Table of chlorine vacancies with computed gap between filled and empty levels, outward shift of the neighbours and defect formation energy

The table below lists gap between filled and empty levels, outward shift of the neighbours and defect formation energy for 10 chlorine vacancies, all calculated with PBEsol in VASP 6.6.1.

| crystal | crystal structure | defect | gap between filled and empty levels (eV) | mean outward shift of neighbours (Å) | defect formation energy (eV) |
|---|---|---|---|---|---|
| YH2Cl | P6/mmm | Cl vacancy, cell of 31 atoms | 0.0 | 0.081 | 4.1 |
| La5Pb3Cl | P6_3/mcm | Cl vacancy, cell of 35 atoms | 0.0 | −0.064 | 4.0 |
| Cs2NaAlCl6 | Fm-3m | Cl vacancy, cell of 29 atoms | 0.1 | −0.060 | 4.0 |
| Cs2ScAgCl6 | Fm-3m | Cl vacancy, cell of 29 atoms | 0.2 | −0.640 | 3.7 |
| MgCdCl4 | – | Cl vacancy (next to 1 Cd and 2 Mg), sheet, cell of 23 atoms | 0.5 | 0.003 | 3.6 |
| CaH2CClO3 | C2/m | Cl vacancy, cell of 31 atoms | 0.0 | 0.158 | 3.6 |
| CrH12IN4Cl2 | C2/m | Cl vacancy, cell of 39 atoms | 0.9 | 0.032 | 2.9 |
| NaClO4 | Cmcm | Cl vacancy, cell of 35 atoms | 0.4 | −0.219 | 2.0 |
| CsNiCl3 | P6_3/mmc | Cl vacancy, cell of 29 atoms | 0.2 | 0.115 | 1.9 |
| K2PtCl6 | Fm-3m | Cl vacancy, cell of 35 atoms | 0.5 | −0.080 | 1.7 |

There is a clear tendency in the table for a higher defect formation energy to come with a smaller gap between filled and empty levels. The tendency does not hold for the Cl vacancy in MgCdCl4 compared with the Cl vacancy in CsNiCl3. Although the defect formation energy of the Cl vacancy in MgCdCl4 is higher, at 3.6 eV against 1.9 eV, its gap between filled and empty levels of 0.5 eV is larger than the 0.2 eV of the Cl vacancy in CsNiCl3. The defects are neutral, and their energies are for atoms exchanged with the pure elements.